**On the effective hole mass, minimum direct gap and formation energy of crystals that contain tantalum**

Calculated values of the effective hole mass, minimum direct gap and formation energy are given below for 12 crystals that contain tantalum. They were obtained with PBE, using CP2K. The column of mean atomic masses is derived from the formulae and does not depend on the calculations.

```json
[
  {"crystal": "TaAg2SbO6", "structure": "R-3", "hole mass (mₑ)": 2.10, "minimum direct gap (eV)": 1.53, "formation energy (eV/atom)": -1.353, "mean atomic mass (u)": 61.44},
  {"crystal": "TaNbTl6O8", "structure": "Amm2", "hole mass (mₑ)": 0.60, "minimum direct gap (eV)": 1.11, "formation energy (eV/atom)": -1.563, "mean atomic mass (u)": 101.76},
  {"crystal": "TaSbO5", "structure": "Amm2", "hole mass (mₑ)": 2.20, "minimum direct gap (eV)": 1.26, "formation energy (eV/atom)": -1.861, "mean atomic mass (u)": 54.67},
  {"crystal": "TaNbH2O6", "structure": "R3", "hole mass (mₑ)": 1.05, "minimum direct gap (eV)": 2.99, "formation energy (eV/atom)": -1.953, "mean atomic mass (u)": 37.19},
  {"crystal": "TaAsO4", "structure": "Pnna", "hole mass (mₑ)": 5.13, "minimum direct gap (eV)": 2.72, "formation energy (eV/atom)": -2.103, "mean atomic mass (u)": 53.31},
  {"crystal": "TaSi2AsO8", "structure": "I-4m2", "hole mass (mₑ)": 0.55, "minimum direct gap (eV)": 2.30, "formation energy (eV/atom)": -2.226, "mean atomic mass (u)": 36.67},
  {"crystal": "YTaGe2O8", "structure": "I-4m2", "hole mass (mₑ)": 2.54, "minimum direct gap (eV)": 3.40, "formation energy (eV/atom)": -2.319, "mean atomic mass (u)": 45.26},
  {"crystal": "TaInSi2O8", "structure": "I-4m2", "hole mass (mₑ)": 2.42, "minimum direct gap (eV)": 3.76, "formation energy (eV/atom)": -2.425, "mean atomic mass (u)": 39.99},
  {"crystal": "LuTaO4", "structure": "R-3m", "hole mass (mₑ)": 0.77, "minimum direct gap (eV)": 3.00, "formation energy (eV/atom)": -3.129, "mean atomic mass (u)": 69.99},
  {"crystal": "Lu2TaNbO8", "structure": "C2", "hole mass (mₑ)": 1.80, "minimum direct gap (eV)": 3.74, "formation energy (eV/atom)": -3.201, "mean atomic mass (u)": 62.65},
  {"crystal": "LuTaO4", "structure": "I4_1md", "hole mass (mₑ)": 2.33, "minimum direct gap (eV)": 3.56, "formation energy (eV/atom)": -3.212, "mean atomic mass (u)": 69.99},
  {"crystal": "LuYTa2O8", "structure": "P2", "hole mass (mₑ)": 2.46, "minimum direct gap (eV)": 4.41, "formation energy (eV/atom)": -3.299, "mean atomic mass (u)": 62.81}
]
```

Crystals with a higher formation energy tend to have a smaller minimum direct gap. Comparison of TaNbH2O6 with TaSi2AsO8 shows a departure from this pattern. The formation energy of TaNbH2O6 is higher (−1.953 eV/atom compared with −2.226 eV/atom), whereas its minimum direct gap is larger (2.99 eV compared with 2.30 eV).

The largest minimum direct gap in the table is found for LuYTa2O8 (4.41 eV), and the smallest minimum direct gap for TaNbTl6O8 (1.11 eV). Averaged over the 4 crystals that contain lutetium, the minimum direct gap amounts to 3.68 eV. For the rest of the table the corresponding mean is 2.38 eV.